**Distance to the site's neighbours and maximum gap near the Fermi level of point defects in crystals that contain zinc from calculation**

I ran HSE06 calculations in the unnamed code for 20 point defects in crystals that contain zinc, and the table gives the distance to the site's neighbours and maximum gap near the Fermi level that came out of them.

| crystal | crystal structure | defect | mean distance to neighbours (Å) | max. gap near the Fermi level (eV) |
|---|---|---|---|---|
| ZnCN2 | I-42d | As-doped, cell of 32 atoms | 1.80 | 3.822 |
| Zn2PN3 | Cmc2_1 | 8.33% Sb | 1.94 | 3.716 |
| InGaZnO4 | R3m | Fe-doped, cell of 49 atoms | 1.96 | 2.774 |
| ZnAlNO | Pca2_1 | C-doped, cell of 32 atoms | 1.97 | 1.715 |
| ZnSiO3 | R-3 | 25% Sn | 2.01 | 4.975 |
| ZnSiN2 | Pna2_1 | Sb-doped, cell of 32 atoms | 2.04 | 2.481 |
| ZnGa2O4 | spinel | Cd-doped, cell of 56 atoms | 2.11 | 4.233 |
| ZnSnO3 | R-3 | Ge-doped, cell of 40 atoms | 2.28 | 1.877 |
| TiZnO3 | R-3 | Hg-doped, cell of 40 atoms | 2.32 | 4.483 |
| ZnS | zinc blende | Mo-doped, cell of 32 atoms | 2.37 | 2.010 |
| Zn3P2 | P4_2/nmc | Ga-doped, cell of 40 atoms | 2.44 | 0.583 |
| Cu2ZnSnSe4 | I-4 | Li-doped, cell of 40 atoms | 2.51 | 0.871 |
| ZnGeP2 | I-42d | Cd-doped, cell of 40 atoms | 2.52 | 1.948 |
| Zn4BeTe2Se3 | Imm2 | Al-doped, cell of 30 atoms | 2.56 | 1.908 |
| Mg2ZnSe2S | Cmc2_1 | Hg-doped, cell of 48 atoms | 2.60 | 3.303 |
| HgZnTe2 | I-42d | Bi-doped, cell of 32 atoms | 2.78 | 0.531 |
| ZnAg2SnS4 | I-42m | Br-doped, cell of 32 atoms | 2.80 | 0.499 |
| ZnSnP2 | I-42d | 10% Te | 2.81 | 1.131 |
| ZnTe | wurtzite | Sn-doped, cell of 36 atoms | 3.02 | 1.137 |
| ZnHg3Se2S2 | Pmm2 | I-doped, cell of 32 atoms | 3.06 | 0.487 |

On the whole, the maximum gap near the Fermi level is smaller where the distance to the site's neighbours is larger, though not in every case. Hg-doped Mg2ZnSe2S and C-doped ZnAlNO go against this: with 2.60 Å against 1.97 Å, Hg-doped Mg2ZnSe2S has the larger distance to the site's neighbours, while its maximum gap near the Fermi level (3.303 eV) is larger than that of C-doped ZnAlNO (1.715 eV). The same kind of exception occurs with Hg-doped TiZnO3 and Fe-doped InGaZnO4. Although Hg-doped TiZnO3 has a larger distance to the site's neighbours (2.32 Å, versus 1.96 Å for Fe-doped InGaZnO4), its maximum gap near the Fermi level is larger, namely 4.483 eV versus 2.774 eV. Zn2PN3 with 8.33% Sb and C-doped ZnAlNO have nearly the same distance to the site's neighbours, 1.94 Å and 1.97 Å, but clearly different maximum gaps near the Fermi level: 3.716 eV and 1.715 eV. The largest maximum gap near the Fermi level in the table belongs to ZnSiO3 with 25% Sn, at 4.975 eV, and the smallest to I-doped ZnHg3Se2S2, at 0.487 eV.